# Crystals of space group R3: calculated maximum atomic spin moment and band gap

The following table reports calculated maximum atomic spin moment and band gap for 6 crystals of space group R3, obtained with PBEsol+U in VASP. Structural relaxation had been carried out separately with PBE before the properties were computed.

```
crystal    max. spin moment of an atom (μB)  band gap (eV)
TiTaMn2O6                             4.609          0.000
HfTiNi2O6                             1.793          3.175
TiVMn2O6                              4.557          0.978
CoNi2WO6                              2.647          1.671
Ti2CoNiO6                             2.693          2.402
AlFe2BiO6                             4.277          1.834
```

A larger band gap is, for most of the crystals, accompanied by a smaller maximum atomic spin moment. This trend is not without exceptions. Ti2CoNiO6 has a larger band gap than CoNi2WO6 (2.402 eV against 1.671 eV), yet its maximum atomic spin moment is larger (2.693 μB against 2.647 μB). Separating the 3 crystals that contain nickel from the rest gives mean values of the maximum atomic spin moment of 2.378 μB and 4.481 μB, respectively.